### A table of defect formation energy and maximum gap near the Fermi level for tellurium vacancies in crystals that contain tellurium

For 12 tellurium vacancies in crystals that contain tellurium, the defect formation energy and maximum gap near the Fermi level given below were calculated with PBE in VASP.

```
crystal       crystal structure                                              defect  defect formation energy (eV)  max. gap near the Fermi level (eV)
MgCd3HgTe5                 Imm2          Te vacancy (site 3 of 5), cell of 29 atoms                         2.783                                0.89
ZnCdTeSe                    R3m                        Te vacancy, cell of 27 atoms                         2.685                                1.07
Sc3BiTe3Se2S                  –  Te vacancy (next to 3 Sc), sheet, cell of 19 atoms                         2.625                                0.58
MgCd3Te4                   P3m1          Te vacancy (site 2 of 4), cell of 31 atoms                         2.374                                0.90
BaAl4PbTe8                 P422                        Te vacancy, cell of 27 atoms                         2.273                                1.27
Cd2TeS                    P-4m2                        Te vacancy, cell of 31 atoms                         2.063                                0.91
PbTe                  rock salt                        Te vacancy, cell of 31 atoms                         1.977                                0.25
GeSb2Te4                      –  Te vacancy (next to 3 Ge), sheet, cell of 27 atoms                         1.707                                0.53
RbFeTe2                    C2/c                        Te vacancy, cell of 31 atoms                         1.527                                0.33
Sb4Te5Se                     Cm          Te vacancy (site 5 of 5), cell of 29 atoms                         1.387                                0.31
Bi2Sb2Te5Se                  Cm          Te vacancy (site 3 of 5), cell of 29 atoms                         1.351                                0.36
Bi2Sb2Te3Se3                  –  Te vacancy (next to 3 Sb), sheet, cell of 19 atoms                         1.173                                0.47
```

Ordered by maximum gap near the Fermi level, the crystals fall roughly into the same order of defect formation energy. Compared with the Te vacancy in MgCd3HgTe5, the Te vacancy in BaAl4PbTe8 has a larger maximum gap near the Fermi level (1.27 eV against 0.89 eV) but a lower defect formation energy (2.273 eV against 2.783 eV), contrary to the trend. The Te vacancy in BaAl4PbTe8 has the largest maximum gap near the Fermi level in the table, at 1.27 eV, and the Te vacancy in PbTe the smallest, at 0.25 eV. Of the crystals listed, 4 contain cadmium. Their maximum gap near the Fermi level averages 0.94 eV, that of the others 0.51 eV.